Maximum gap near the Fermi level and change in volume per atom of tin-doped crystals that contain arsenic

This table holds calculated maximum gap near the Fermi level and change in volume per atom for 9 tin-doped crystals that contain arsenic. The method was PBEsol, run in VASP 6.6.1.

```
crystal	crystal structure	defect	max. gap near the Fermi level (eV)	change in volume (%)
AlGa4As5	I-4	Sn-doped, cell of 30 atoms	0.5	1.72
Tl3AsS3	R3m	Sn-doped, +1.6% biaxial strain in the (0001) plane, cell of 28 atoms	0.5	0.46
BAs	zinc blende	Sn-doped, cell of 54 atoms	0.9	3.28
AlGa5As6	Pm	Sn-doped, cell of 24 atoms	0.3	3.40
Al2AsP	P-4m2	Sn-doped, cell of 32 atoms	0.6	2.38
AlCdAsSe	R3m	Sn-doped, cell of 28 atoms	0.8	2.71
Ga4In2AsP5	Cm	Sn-doped, cell of 24 atoms	0.6	0.75
AlGaAsP	R3m	Sn-doped, cell of 28 atoms	1.1	1.79
B3SbAs2	P3m1	Sn-doped, cell of 24 atoms	0.5	2.12
```

These crystals show no clear relation between change in volume per atom and maximum gap near the Fermi level. Sn-doped AlGa5As6 has the largest change in volume per atom in the table, at 3.40 %. Sn-doped Tl3AsS3 has the smallest change in volume per atom, at 0.46 %.